For 9 crystals of space group P4mm that contain oxygen I calculated the Poisson's ratio, elastic constant C13 and bulk modulus with PET-OMat-S, using UPET, and the following table sets out the results.

| crystal | Poisson's ratio | C13 (GPa) | bulk modulus (GPa) |
|---|---|---|---|
| ReMoO6 | 0.271 | 103 | 161 |
| Ba2HfTiO6 | 0.232 | 79 | 138 |
| Ba2ZrTiO6 | 0.237 | 78 | 132 |
| Ba2TiSnO6 | 0.230 | 76 | 125 |
| CrTeO6 | 0.342 | 29 | 122 |
| NbRuMo2O10 | 0.296 | 56 | 110 |
| KTaSO2 | 0.253 | 36 | 66 |
| TiNbMo2O10 | 0.254 | 41 | 61 |
| KSbSO2 | 0.263 | 30 | 55 |

If we sort the table by elastic constant C13, CrTeO6 comes at one end with 29 GPa and ReMoO6 at the other with 103 GPa. Broadly, I see elastic constant C13 and bulk modulus rising and falling together here, in the sense that a higher elastic constant C13 tends to come with a higher bulk modulus. I would point to TiNbMo2O10 and CrTeO6 as a case that goes against this. Although TiNbMo2O10 has the higher elastic constant C13 (41 GPa, compared with 29 GPa), its bulk modulus (61 GPa) is lower than that of CrTeO6 (122 GPa). The 3 crystals that contain barium have a mean elastic constant C13 of 78 GPa, the others one of 49 GPa.